For 10 crystals that contain silicon, the table gives the density and volume per atom as calculated with PBEsol in VASP. The column of mean atomic mass needs no calculation. We read it off the formula.

| crystal | structure | mean atomic mass (u) | density (g/cm³) | volume per atom (Å³) |
|---|---|---|---|---|
| TiSi2O6 | I4/mmm | 22 | 4.5 | 8.3 |
| LaYSi2O7 | C2/m | 36 | 4.4 | 13.6 |
| CaAuPdSi2 | I-4m2 | 80 | 7.5 | 17.8 |
| Hf3Ni2Si3 | Cmcm | 92 | 10.3 | 14.9 |
| HfSi3Ge2N8 | Cc | 37 | 5.1 | 12.1 |
| Hf3W2Si3 | P6_3/mcm | 123 | 12.6 | 16.3 |
| NbSi5C6 | P3m1 | 25 | 3.9 | 11.0 |
| Hf4Ta5VSi6 | P3 | 115 | 11.7 | 16.3 |
| Ti5NiPd2Si8 | Pm | 46 | 5.4 | 14.1 |
| NiPtSi4 | P4/mmm | 61 | 7.0 | 14.5 |

Crystals with a higher mean atomic mass mostly have a larger volume per atom as well. The tendency fails for Hf3W2Si3 against CaAuPdSi2: the mean atomic mass of Hf3W2Si3 is higher (123 u versus 80 u), and still its volume per atom is smaller (16.3 Å³ versus 17.8 Å³).